Listed below are 21 crystals of two elements together with their mean nearest-neighbour distance, density and maximum zone-centre phonon frequency without LO shift. Each value is the result of a PET-OMat-S+D3(BJ) calculation performed in UPET 0.3.1.

```
crystal    structure  mean nearest-neighbour distance (Å)  density (g/cm³)  max. phonon at Γ, no LO shift (cm⁻¹)
HgO             Pnma                               2.0649            10.62                                559.11
InSb     zinc blende                               2.8380             5.58                                167.61
Cu2O           Pn-3m                               1.8336             6.26                                659.20
ZnO      zinc blende                               1.9896             5.57                                377.89
BaBr2           Pnma                               3.2776             4.83                                132.72
InSe            C2/m                               2.6796             6.37                                208.95
ZnO         wurtzite                               1.9885             5.57                                529.95
CaH2        fluorite                               2.3196             1.82                                987.06
HgS           P3_221                               2.4100             8.15                                320.38
BaI2            Pnma                               3.5027             5.20                                110.29
Bi3Sb5           R3m                               2.9628             7.98                                144.23
ZnSe     zinc blende                               2.4513             5.29                                209.19
Ga2O3           C2/m                               1.8803             5.77                                723.81
BaSe3         P4/mbm                               2.8608             5.79                                173.75
SiSe2         P3_121                               2.3034             4.20                                432.00
AlS         P6_3/mmc                               2.3117             2.31                                498.23
WSi2          P6_422                               2.5518            10.07                                434.81
BP          wurtzite                               1.9472             3.03                                819.10
SnSe2      CdI2 type                               2.7327             5.95                                246.71
Y2O3             R3m                               2.2050             4.96                                575.65
InSb        wurtzite                               2.8349             5.59                                170.98
```

In this table, the maximum zone-centre phonon frequency without LO shift shows no clear dependence on the density. Of the crystals in the table, HgO has the highest density at 10.62 g/cm³, and CaH2 the lowest at 1.82 g/cm³. With a density of 6.26 g/cm³, Cu2O is close to InSe (6.37 g/cm³). Their maximum zone-centre phonon frequencies without LO shift, however, are clearly different: 659.20 cm⁻¹ for Cu2O and 208.95 cm⁻¹ for InSe.